The following table gathers 8 films that contain oxygen. For each of them, the minimum direct gap and electron affinity were obtained by calculation with r2SCAN+rVV10 in VASP. The structures used here are not relaxed with the present method but had been relaxed earlier with r2SCAN.

| crystal | crystal structure | film | minimum direct gap (eV) | electron affinity (eV) |
|---|---|---|---|---|
| TiGeO4(010) | Cmmm | 6.4 Å | 2.171 | 6.057 |
| ZrGeO4(010) | Cmmm | 13.4 Å | 1.741 | 5.944 |
| BiVO4(110) | I4_1/amd | 7.7 Å | 2.422 | 5.303 |
| SnSiO4(010) | P2_12_12 | 7.4 Å | 2.303 | 5.088 |
| MgZnO2(11-20) | P3m1 | 8.2 Å | 2.577 | 3.276 |
| Al2CO(11-20) | P-6m2 | 3.5 Å | 2.802 | 3.195 |
| MgSiO3(11-20) | R3c | 9.7 Å | 4.310 | 2.473 |
| ZrO2(100) | P4_2/nmc | 9.0 Å | 3.549 | 1.906 |

The largest minimum direct gap in the table belongs to MgSiO3(11-20) (4.310 eV), the smallest to ZrGeO4(010) (1.741 eV). As a broad tendency, the crystals with the larger minimum direct gap are those with the smaller electron affinity, but the tendency admits exceptions. TiGeO4(010) is an exception: its minimum direct gap is larger than that of ZrGeO4(010) (2.171 eV against 1.741 eV), yet its electron affinity is larger, 6.057 eV against 5.944 eV.